The table below lists the formation energy, density and lattice parameter c of 9 crystals of space group Cmmm that contain phosphorus, as calculated with r2SCAN in the unnamed plane-wave code.

| crystal | formation energy (eV/atom) | density (g/cm³) | c (Å) |
|---|---|---|---|
| Mo2P3F3 | -0.9332 | 3.5 | 4.014 |
| Al4SbAs2P | -0.1965 | 4.5 | 3.692 |
| NbPSe4 | -0.2337 | 5.2 | 3.659 |
| NbPO4 | -2.1641 | 5.5 | 2.652 |
| SbPO4 | -1.3401 | 5.6 | 2.769 |
| Al2In2SbAs2P | -0.0795 | 5.7 | 3.892 |
| InPO4 | -1.7316 | 5.8 | 2.871 |
| BiPO4 | -1.3413 | 7.3 | 2.884 |
| TaPO4 | -2.1243 | 8.1 | 2.660 |

Among the crystals listed, Al2In2SbAs2P has the highest formation energy, at -0.0795 eV/atom, and NbPO4 the lowest, at -2.1641 eV/atom. In general, a higher formation energy goes together with a larger lattice parameter c in this set, although the relation is not strict. One departure from this pattern concerns Al4SbAs2P and Mo2P3F3. The formation energy of Al4SbAs2P is higher (-0.1965 eV/atom against -0.9332 eV/atom), while its lattice parameter c is smaller (3.692 Å against 4.014 Å). The 5 crystals that contain oxygen have a mean formation energy of -1.7403 eV/atom, against -0.3607 eV/atom for the remaining entries.